**Calculated elastic constant C11 and Debye temperature for crystals that contain gold**

Here are 8 crystals that contain gold, and for each one we've got the elastic constant C11 and Debye temperature, computed with SevenNet-0 using SevenNet.

\begin{tabular}{lrr}
\hline
crystal & C11 (GPa) & elastic Debye temperature (K) \\
\hline
Ag5Au4 (I4/mmm) & 125.31 & 125.4 \\
GaAuTeSe (R3m) & 69.05 & 124.5 \\
InAuTeSe (R3m) & 47.80 & 106.2 \\
Hf3Au4 (R-3) & 180.12 & 135.7 \\
BaIn2AuGe (I4mm) & 47.05 & 114.9 \\
BaAl2AuGe (I4mm) & 82.67 & 185.0 \\
AlAuO2 (R-3m) & 255.32 & 369.6 \\
MgAuPt4 (P-6) & 230.95 & 188.4 \\
\hline
\end{tabular}

- Roughly speaking, crystals with a higher Debye temperature tend to have a higher elastic constant C11 too.
- One exception is BaIn2AuGe against InAuTeSe: BaIn2AuGe has the higher Debye temperature (114.9 K versus 106.2 K), but its elastic constant C11 is lower, 47.05 GPa versus 47.80 GPa.
- The range of Debye temperature runs from 106.2 K for InAuTeSe up to 369.6 K for AlAuO2.